Boron-doped crystals compared by density of states near the Fermi level, distance to the site's neighbours and substitution energy

We calculated the density of states near the Fermi level, distance to the site's neighbours and substitution energy of 8 boron-doped crystals with LDA in CP2K, and the results are listed below.

\begin{tabular}{lrrrrr}
\hline
crystal & crystal structure & defect & DOS within 0.4 eV of the Fermi level (states/eV per atom) & mean distance to neighbours (Å) & substitution energy (eV) \\
\hline
SiC & Cm & B-doped, cell of 30 atoms & 0.08 & 1.8895 & -1.966 \\
Si5Sn & P-3m1 & B-doped, cell of 36 atoms & 0.08 & 2.1628 & 0.166 \\
Si5Sn3 & P3m1 & B-doped, cell of 32 atoms & 0.09 & 2.2085 & 0.535 \\
Si2Ge3Sn & P3m1 & B-doped, cell of 24 atoms & 0.10 & 2.1445 & 0.927 \\
Ge2Sn & P3m1 & B-doped, cell of 24 atoms & 0.12 & 2.1757 & 1.420 \\
Si5Ge3C2 & R3m & B-doped, cell of 30 atoms & 0.13 & 2.0986 & -1.468 \\
Ge & diamond & B-doped, cell of 32 atoms & 0.14 & 2.1027 & 0.806 \\
Sc2C & CdI2 type & B-doped, cell of 27 atoms & 0.85 & 2.3070 & 1.427 \\
\hline
\end{tabular}

Of all the crystals in the table, B-doped Sc2C has the largest distance to the site's neighbours at 2.3070 Å, while B-doped SiC has the smallest distance to the site's neighbours at 1.8895 Å. On the whole, crystals with a higher substitution energy also have a larger distance to the site's neighbours, though not every pair follows this. Not every crystal fits, though. B-doped Si2Ge3Sn has a higher substitution energy than B-doped Si5Sn3 (0.927 eV against 0.535 eV), yet a smaller distance to the site's neighbours (2.1445 Å against 2.2085 Å). The defects are neutral, and their energies are given for atoms exchanged with the pure elements.